### Data set of films that contain silicon: mean nearest-neighbour distance, surface energy and work function

Each row of the table is one of 11 films that contain silicon, and the columns give its mean nearest-neighbour distance, surface energy and work function. The numbers were calculated in GPAW with PBEsol.

| crystal | crystal structure | film | mean nearest-neighbour distance (Å) | surface energy (J/m²) | work function (eV) |
|---|---|---|---|---|---|
| Si3GeSnC3(010) | Cm | 10.3 Å | 1.958 | 1.89 | 4.95 |
| CoRuSi2(001) | P2_1 | 4.6 Å | 2.340 | 2.17 | 4.65 |
| ZrBeSi(11-20) | P6_3/mmc | 7.4 Å | 2.357 | 2.53 | 4.55 |
| VPtSi(10-10) | P6_3/mmc | 7.3 Å | 2.363 | 1.84 | 5.03 |
| Ru2SiGe(001) | P2_1 | 14.3 Å | 2.402 | 2.46 | 4.63 |
| ZrTiSi2(100) | Pmn2_1 | 3.7 Å | 2.507 | 2.13 | 4.08 |
| TiTaSi2(11-20) | P-6m2 | 4.4 Å | 2.554 | 2.09 | 3.59 |
| TiTaSi2Ge2(100) | C2 | 8.5 Å | 2.562 | 1.91 | 4.32 |
| TaWSi4(100) | C2/m | 12.0 Å | 2.576 | 2.47 | 4.30 |
| NbWSi4(100) | C2/m | 16.0 Å | 2.584 | 2.37 | 4.30 |
| Ta3Si2Ge4(001) | C2 | 20.0 Å | 2.599 | 2.27 | 4.37 |

VPtSi(10-10) has the largest work function in the table, at 5.03 eV. The smallest work function belongs to TiTaSi2(11-20), at 3.59 eV. Across the table, a larger mean nearest-neighbour distance tends to go with a smaller work function. Ta3Si2Ge4(001) and ZrTiSi2(100) go against this tendency. Ta3Si2Ge4(001) has the larger mean nearest-neighbour distance of the two (2.599 Å against 2.507 Å), yet its work function (4.37 eV) is larger than that of ZrTiSi2(100) (4.08 eV).